Using PBEsol in VASP, we calculated the formation energy and net spin moment per atom of 8 crystals of four elements, and the results are collected in the table below. The mean atomic mass needs no calculation of this kind, as it follows from the formula alone.

| crystal | structure | formation energy (eV/atom) | net moment per atom (μB) | mean atomic mass (u) |
|---|---|---|---|---|
| InCo3BiS2 | R-3m | -0.346 | 0.118 | 81 |
| TiCr3Cu2S8 | R-3m | -0.807 | 0.568 | 42 |
| Mg2CoIr5B2 | P4/mbm | -0.358 | 0.246 | 109 |
| V2WMoO10 | P-4 | -2.199 | 0.092 | 39 |
| Ba3Sr3Mn2N6 | P-6 | -0.795 | 0.147 | 62 |
| MnNiBi2O6 | R3 | -1.338 | 0.500 | 63 |
| CoNi2Cu2Rh | P3m1 | 0.085 | 0.526 | 68 |
| MnFeNiPt | R3m | 0.072 | 1.734 | 91 |

Where the mean atomic mass is higher, the formation energy is usually higher as well. The trend is not without exceptions. The mean atomic mass of Mg2CoIr5B2 is higher than that of CoNi2Cu2Rh, 109 u compared with 68 u, but the formation energy of Mg2CoIr5B2 is lower: -0.358 eV/atom against 0.085 eV/atom. For formation energy, CoNi2Cu2Rh sits at the upper end of the table with 0.085 eV/atom and V2WMoO10 at the lower end with -2.199 eV/atom. A mean formation energy of -0.206 eV/atom for the 3 crystals that contain cobalt compares with -1.013 eV/atom for all the others.